## Effective electron mass and effective hole mass, single layers

Calculated with r2SCAN in VASP: effective electron mass and effective hole mass for 9 single layers. Before these runs, each structure was relaxed with r2SCAN+rVV10.

```json
[
  {"crystal": "NiH2O2", "electron mass (mₑ)": 0.7, "hole mass (mₑ)": 1.158},
  {"crystal": "GeSnSb4Te8", "electron mass (mₑ)": 0.1, "hole mass (mₑ)": 0.384},
  {"crystal": "WMoO6", "electron mass (mₑ)": 0.5, "hole mass (mₑ)": 1.157},
  {"crystal": "SnBiSbTe4", "electron mass (mₑ)": 0.1, "hole mass (mₑ)": 0.188},
  {"crystal": "CrClO", "electron mass (mₑ)": 1.2, "hole mass (mₑ)": 0.862},
  {"crystal": "MoTe4Br", "electron mass (mₑ)": 0.5, "hole mass (mₑ)": 0.660},
  {"crystal": "ZnPbO2", "electron mass (mₑ)": 0.4, "hole mass (mₑ)": 0.551},
  {"crystal": "WMoTe4", "electron mass (mₑ)": 0.4, "hole mass (mₑ)": 0.497},
  {"crystal": "Ge2Sb4Te5Se3", "electron mass (mₑ)": 0.1, "hole mass (mₑ)": 0.351}
]
```

The effective hole mass of NiH2O2, 1.158 mₑ, is the largest in the table. That of SnBiSbTe4, 0.188 mₑ, is the smallest. A larger effective electron mass generally goes with a larger effective hole mass here, though not in every case.

CrClO and NiH2O2 go against this: CrClO has the larger effective electron mass (1.2 mₑ against 0.7 mₑ) but the smaller effective hole mass (0.862 mₑ against 1.158 mₑ). For the 5 crystals that contain tellurium, mean effective hole mass is 0.416 mₑ. For all others it is 0.932 mₑ.